# Table of net spin moment per atom and density for crystals that contain oxygen

This entry gives net spin moment per atom and density for 17 crystals that contain oxygen. The values come from PBE calculations in VASP.

```
crystal	net moment per atom (μB)	density (g/cm³)
K2Mn2O3 (P2_1/c)	1.429	3.38
TiVO4 (Cmcm)	0.157	3.63
TiBO3 (R-3c)	0.200	3.70
V3O2F4 (Pmn2_1)	0.778	4.14
LiMn2CuO4 (P-1)	1.000	4.23
MgMnO2 (C2/m)	0.000	4.48
MgCr2O4 (Cmcm)	0.000	4.78
ScFe3O6 (R3)	0.500	4.83
Cr3FeO6 (R3)	0.200	5.18
YTiO3 (R-3c)	0.199	5.21
Cr2CuO4 (I4_1/amd)	0.000	5.31
CrGa2O4 (spinel)	0.000	5.43
K2LiOs2O6 (R-3)	0.092	5.92
GdYAl2O6 (R32)	0.700	6.28
FeBiSO2 (P4mm)	0.979	6.47
LaCrO3 (cubic perovskite)	0.600	6.70
HfTi2PbO6 (R32)	0.161	7.93
```

The 3 crystals that contain manganese have a mean net spin moment per atom of 0.810 μB. The others have a mean net spin moment per atom of 0.326 μB. Net spin moment per atom says little about density in this set. No clear pattern shows.